This table gives the maximum zone-centre phonon frequency without LO shift, band gap, density and minimum optical phonon frequency of 6 crystals that contain niobium. The figures were calculated, using AM05 within Quantum ESPRESSO 7.5.

| crystal | max. phonon at Γ, no LO shift (cm⁻¹) | band gap (eV) | density (g/cm³) | min. optical phonon at Γ (cm⁻¹) |
|---|---|---|---|---|
| KNbO3 (P4mm) | 611.1 | 1.6 | 4.6 | -123.53 |
| CsNbO3 (P4mm) | 852.4 | 1.6 | 5.1 | 82.20 |
| NbAlO4 (P-4m2) | 727.1 | 2.2 | 5.2 | 24.40 |
| ScNbO4 (P-4m2) | 652.7 | 1.9 | 5.3 | -145.68 |
| NbP (I4_1md) | 391.0 | 0.0 | 6.6 | 181.57 |
| NbAs (I4_1md) | 270.1 | 0.0 | 8.1 | 145.87 |

The minimum optical phonon frequency and the band gap tend to move in opposite directions: a higher minimum optical phonon frequency mostly goes with a smaller band gap. The trend does not hold for NbAlO4 and KNbO3. Although the minimum optical phonon frequency of NbAlO4 is higher (24.40 cm⁻¹ against -123.53 cm⁻¹), its band gap of 2.2 eV is larger than the 1.6 eV of KNbO3.

Negative entries in the phonon table are imaginary frequencies. Where they appear, the structure is not stable as given.